# Lattice parameter b and formation energy for a set of crystals of space group Pmmm that contain platinum

In the following table, 11 crystals of space group Pmmm that contain platinum are compared by their lattice parameter b and formation energy, each value calculated with r2SCAN in GPAW.

| crystal | b (Å) | formation energy (eV/atom) |
|---|---|---|
| Mg3PtTe2Se2 | 5.626 | −0.7712 |
| Hf2AlPt | 3.966 | −0.6776 |
| Hf4AlGaPt2 | 3.929 | −0.6900 |
| Hf2GaPt | 3.892 | −0.7017 |
| AlCuAgPt | 3.888 | −0.3652 |
| CoPdPtW | 3.864 | 0.1314 |
| TiPtSi2 | 3.801 | −0.5363 |
| NiPtRu2 | 3.789 | 0.1321 |
| FeCoPdPt | 3.778 | −0.2041 |
| AlNiAgPt | 3.771 | −0.3735 |
| NiPtIr2 | 3.719 | 0.0999 |

In most cases, a crystal with a larger lattice parameter b has a lower formation energy. An exception to the tendency is found in CoPdPtW and AlNiAgPt, where the lattice parameter b is larger for CoPdPtW (3.864 Å versus 3.771 Å) while the formation energy of CoPdPtW is higher (0.1314 eV/atom versus −0.3735 eV/atom). NiPtRu2 and AlNiAgPt have nearly the same lattice parameter b, 3.789 Å and 3.771 Å, but clearly different formation energy, 0.1321 eV/atom and −0.3735 eV/atom.